For 14 crystals of space group R3m, the table lists band gaps. These are calculated values, obtained with r2SCAN in VASP. Bear in mind that the structures were relaxed with a different method, PBE+D3(BJ), before these runs. The mean atomic mass isn't a calculated result, of course: it follows directly from the formula.

| crystal | band gap (eV) | mean atomic mass (u) |
|---|---|---|
| AlAuPCl | 0.00 | 72.6 |
| AlAuPI | 0.00 | 95.5 |
| SnSeS | 0.00 | 76.6 |
| GaInO2 | 0.00 | 54.1 |
| BiSb3Te6 | 0.15 | 134.0 |
| TiTeSe | 0.17 | 84.8 |
| BiSbTe3 | 0.24 | 142.7 |
| Bi3SbSe6 | 0.27 | 122.3 |
| GaInTe2 | 0.29 | 109.9 |
| ScSb3Te2Se4 | 0.50 | 98.1 |
| GaInSe2 | 0.75 | 85.6 |
| GaInS2 | 1.38 | 62.2 |
| YAlO3 | 2.55 | 32.8 |
| Ta2WMoO11 | 3.12 | 54.5 |

The series GaInO2 0.00 eV, GaInS2 1.38 eV, GaInSe2 0.75 eV, GaInTe2 0.29 eV shows no consistent trend in band gap down the group. There is no obvious link between the band gap and the mean atomic mass here. Averaged over the 3 crystals that contain oxygen, the band gap is 1.89 eV. For the others it is 0.34 eV.